## Calculated maximum zone-centre phonon frequency without LO shift and volume per atom for crystals of four elements

This page collects 10 crystals of four elements together with their maximum zone-centre phonon frequency without LO shift and volume per atom, which we calculated with PET-OMat-S using UPET. While the other values are calculated, the mean atomic mass is read off from the composition given by the formula. Calculations of this kind do not tell us whether all of these crystals can actually be made, and some of them exist only on paper.

| crystal | structure | max. phonon at Γ, no LO shift (cm⁻¹) | volume per atom (Å³) | mean atomic mass (u) |
|---|---|---|---|---|
| NiPd3Pt2Si3 | Pm | 399 | 14.175 | 94.7 |
| Sc4AlInOs2 | Pmmm | 308 | 18.930 | 87.8 |
| Ta2NbCN2 | Amm2 | 740 | 11.773 | 82.5 |
| Li2NbBiSe6 | P4/m | 190 | 26.519 | 79.0 |
| Ta2MoSi5Ge | Cm | 370 | 14.636 | 74.5 |
| Sr6SbPN2 | P4/mmm | 423 | 27.363 | 70.6 |
| CrAg6SiO8 | R3 | 880 | 15.327 | 53.5 |
| AlCoNiCu | F-43m | 315 | 11.616 | 52.0 |
| TiAl2CoCu2 | Amm2 | 345 | 13.223 | 48.0 |
| Y2MoN2O2 | P-6m2 | 605 | 13.982 | 47.7 |

Of all the crystals in the table, CrAg6SiO8 has the highest maximum zone-centre phonon frequency without LO shift at 880 cm⁻¹, while Li2NbBiSe6 has the lowest at 190 cm⁻¹. We could not find any clear connection between the maximum zone-centre phonon frequency without LO shift and the mean atomic mass in these crystals. Taken as a group, the 3 crystals that contain aluminium have a mean maximum zone-centre phonon frequency without LO shift of 323 cm⁻¹, the others one of 515 cm⁻¹.